Below you find the gap between filled and empty levels, maximum atomic spin moment and change in volume per atom of 11 nitrogen-doped crystals that contain oxygen. None of these values were measured. They were calculated with r2SCAN in VASP 6.6.1.

```
crystal      crystal structure                     defect  gap between filled and empty levels (eV)  max. spin moment of an atom (μB)  change in volume (%)
Cs2Al2As2O7               Imm2  N-doped, cell of 26 atoms                                      1.51                              0.56                 1.354
HfTiO4                 P-42_1m  N-doped, cell of 24 atoms                                      1.18                              0.54                 1.119
Al2SiO5                   Pnma  N-doped, cell of 32 atoms                                      2.13                              0.57                 1.085
LiO                   P6_3/mmc  N-doped, cell of 32 atoms                                      0.00                              0.47                 1.040
Ge3SnO8                   Cmmm  N-doped, cell of 24 atoms                                      1.62                              0.62                 0.952
SiO2                  P4_2/mnm  N-doped, cell of 24 atoms                                      1.68                              0.60                 0.908
Li3NbO4                  I-43m  N-doped, cell of 32 atoms                                      1.11                              0.51                 0.823
CsO                       Immm  N-doped, cell of 32 atoms                                      1.06                              0.49                 0.768
WMoO6                     P4cc  N-doped, cell of 32 atoms                                      0.00                              0.54                 0.497
CrBO3                     R-3c  N-doped, cell of 40 atoms                                      1.31                              2.90                -0.094
BiSbO4                    Cmmm  N-doped, cell of 24 atoms                                      0.00                              0.27                -0.394
```

Now compare the gap between filled and empty levels with the maximum atomic spin moment. Crystals with a larger gap between filled and empty levels mostly have a larger maximum atomic spin moment as well. This is a tendency, not a strict rule. Not every crystal follows this trend. Compare N-doped Al2SiO5 with N-doped CrBO3. N-doped Al2SiO5 has the larger gap between filled and empty levels of the two, 2.13 eV against 1.31 eV. Yet its maximum atomic spin moment is smaller, 0.57 μB against 2.90 μB. Here is one more case that does not follow the tendency. It concerns N-doped CsO and N-doped WMoO6. N-doped CsO has a larger gap between filled and empty levels than N-doped WMoO6 (1.06 eV and 0.00 eV). But N-doped CsO has a smaller maximum atomic spin moment (0.49 μB and 0.54 μB).